Computed density and lattice parameter a of crystals of space group I4/mmm that contain arsenic

The table below lists the density and lattice parameter a of 8 crystals of space group I4/mmm that contain arsenic. All values were calculated with rev-vdW-DF2 in CP2K.

| crystal | density (g/cm³) | a (Å) |
|---|---|---|
| TaAs2 | 10.76 | 3.4390 |
| BaRu2As2 | 7.47 | 4.2138 |
| SrFe2As2 | 6.38 | 3.9708 |
| NbAs2 | 7.82 | 3.4541 |
| BaRh2As2 | 7.52 | 4.0855 |
| Sr2ZnAs2 | 4.04 | 4.5119 |
| MoAs2 | 8.20 | 3.4014 |
| SrPd2As2 | 7.31 | 4.4371 |

Broadly, the lattice parameter a moves against the density: a higher density mostly goes with a smaller lattice parameter a. Compare BaRu2As2 with SrFe2As2: the density of BaRu2As2 is higher (7.47 g/cm³ against 6.38 g/cm³), while its lattice parameter a is larger (4.2138 Å against 3.9708 Å). This runs against the tendency. A mean density of 5.91 g/cm³ is found for the 3 crystals that contain strontium, against 8.35 g/cm³ for all other crystals in the table.